### Crystals that contain barium: effective electron mass, mean nearest-neighbour distance and band gap

The table below lists the effective electron mass, mean nearest-neighbour distance and band gap of 18 crystals that contain barium, as calculated with AM05 in VASP. Unlike the other quantities, the mean atomic mass is not calculated but derived from the chemical formula.

```
crystal       structure  electron mass (mₑ)  mean nearest-neighbour distance (Å)  mean atomic mass (u)  band gap (eV)
BaHfSO2          P4/mmm                0.39                                 2.36                    76          2.026
BaZr2PbO6          Pmm2                0.69                                 2.18                    62          3.358
BaSe          rock salt                0.41                                 3.29                   108          1.955
BaTiO3              R3m                1.22                                 2.05                    47          2.388
BaZr2GeO6          Pmm2                1.07                                 2.12                    49          3.114
BaSrZr2O6          Pmm2                0.57                                 2.21                    50          3.236
Ba2ZrTiO6        P4/mmm                0.60                                 2.18                    51          2.263
Ba2SrCaNb2O9      P-3m1                0.92                                 2.16                    49          2.890
BaZrAl2O6        P4/mmm                0.60                                 2.00                    38          1.722
BaNaTiBiO6        F-43m                0.35                                 2.15                    51          0.751
BaSn2PbO6          Amm2                0.37                                 2.17                    68          1.258
BaTiO3             P4mm                0.60                                 2.08                    47          1.820
BaSrCa2Nb2O9      P-3m1                0.91                                 2.11                    42          3.091
BaClF            P4/nmm                0.55                                 2.84                    64          5.406
KBaI2Br          P4/mmm                0.44                                 3.50                   102          3.421
BaZr2SnO6          Pmm2                0.80                                 2.15                    53          2.743
BaSrZr2O6         I-42m                0.69                                 2.21                    50          3.516
Ba2ZrSnO6        P4/mmm                0.31                                 2.24                    58          2.342
```

- The mean nearest-neighbour distance is largest for KBaI2Br, at 3.50 Å, and smallest for BaZrAl2O6, at 2.00 Å.
- The mean nearest-neighbour distance and the mean atomic mass rise together in most cases, though not in every pair of crystals.
- BaSrZr2O6 (Pmm2) departs from this trend. Its mean nearest-neighbour distance is larger than that of BaSn2PbO6 (2.21 Å against 2.17 Å), yet its mean atomic mass is lower (50 u against 68 u).
- A regular increase in the mean nearest-neighbour distance is seen when a single element is replaced by heavier members of its group: BaZr2GeO6 2.12 Å, BaZr2SnO6 2.15 Å, BaZr2PbO6 2.18 Å.